Minimum optical phonon frequency, volume per atom and density of crystals that contain lead: calculated values

Listed below are 8 crystals that contain lead with their minimum optical phonon frequency, volume per atom and density. These are calculated values, obtained with LDA in CP2K.

```
crystal             structure  min. optical phonon at Γ (cm⁻¹)  volume per atom (Å³)  density (g/cm³)
CaMnPb                 P4/nmm                               54                  23.9              7.0
Si7Pb                    Amm2                               49                  21.3              3.9
Si3Ge6SnPb2              P31m                               46                  24.3              6.0
SnPbSeS                  Pmm2                               32                  25.5              7.1
ZnPbTeSe                  R3m                               22                  31.8              6.2
Pb2SeS                   Pmmn                               13                  25.7              8.5
SnPb2TeS2                Immm                              −50                  26.4              7.6
PbTiO3       cubic perovskite                             −145                  11.7              8.6
```

In the table, CaMnPb has the highest minimum optical phonon frequency and PbTiO3 the lowest minimum optical phonon frequency, with values of 54 cm⁻¹ and −145 cm⁻¹ respectively. There is a general tendency for the minimum optical phonon frequency to be lower where the density is higher. This does not hold for CaMnPb and Si3Ge6SnPb2. The density of CaMnPb is higher, at 7.0 g/cm³ against 6.0 g/cm³, but its minimum optical phonon frequency is higher, at 54 cm⁻¹ against 46 cm⁻¹. For Pb2SeS and PbTiO3, the density hardly differs (8.5 g/cm³ against 8.6 g/cm³), while the minimum optical phonon frequency differs clearly (13 cm⁻¹ against −145 cm⁻¹). With LDA, volumes usually come out slightly smaller than measured. The densities are correspondingly slightly too high. I should point out that a negative phonon frequency in the table stands for an imaginary one, and that its presence shows the structure is not stable in the form considered.